The table below lists the transverse speed of sound, volume per atom and Young's modulus of 9 crystals that contain lead, as calculated with PBEsol in VASP 6.6.1.

| crystal | transverse speed of sound (km/s) | volume per atom (Å³) | Young's modulus (GPa) |
|---|---|---|---|
| PbTiO3 (cubic perovskite) | 3.4 | 12.06 | 252.54 |
| Co3PbN (Pm-3m) | 2.5 | 11.49 | 189.94 |
| Ba2TiPbO6 (P4mm) | 3.2 | 14.36 | 186.32 |
| GePbO4 (Cmmm) | 2.5 | 11.72 | 143.16 |
| Mg8Si3Pb (Pm-3m) | 3.5 | 22.33 | 91.24 |
| MgPb3S4 (R-3m) | 2.2 | 23.62 | 82.03 |
| PbBr2 (fluorite) | 1.3 | 32.04 | 28.47 |
| RbPbI3 (cubic perovskite) | 1.2 | 48.36 | 18.40 |
| Cd3PbTe4 (P-43m) | 0.9 | 37.22 | 13.61 |

Among these crystals, RbPbI3 has the largest volume per atom and Co3PbN the smallest. A general tendency may be observed here: the higher the Young's modulus, the smaller, as a rule, the volume per atom. One exception is PbTiO3. Its Young's modulus of 252.54 GPa exceeds the 189.94 GPa of Co3PbN, while its volume per atom, at 12.06 Å³, is larger than that of Co3PbN, at 11.49 Å³.